Hydrogen-doped crystals and their calculated gap between filled and empty levels and substitution energy

For 6 hydrogen-doped crystals, we calculated the gap between filled and empty levels and substitution energy with PBEsol, using Quantum ESPRESSO 7.5. The results are collected in the table below.

```
crystal    crystal structure                     defect  gap between filled and empty levels (eV)  substitution energy (eV)
LiF                 wurtzite  H-doped, cell of 36 atoms                                      5.81                     5.250
SrSnF4                  R-3m  H-doped, cell of 24 atoms                                      2.66                     4.429
LiNbO3                   R-3  H-doped, cell of 40 atoms                                      0.40                     4.756
ZnIn4CdO8              F-43m  H-doped, cell of 28 atoms                                      0.00                     4.069
MgZnO2                    Pm  H-doped, cell of 32 atoms                                      0.00                     5.513
MgZn2O3                 P3m1  H-doped, cell of 24 atoms                                      0.00                     5.385
```

A mean gap between filled and empty levels of 0.00 eV is found for the 3 crystals that contain zinc, compared with 2.96 eV for the rest. The gap between filled and empty levels does not follow the substitution energy in any evident way here. The defects are neutral, and their energies are given for atoms exchanged with the pure elements.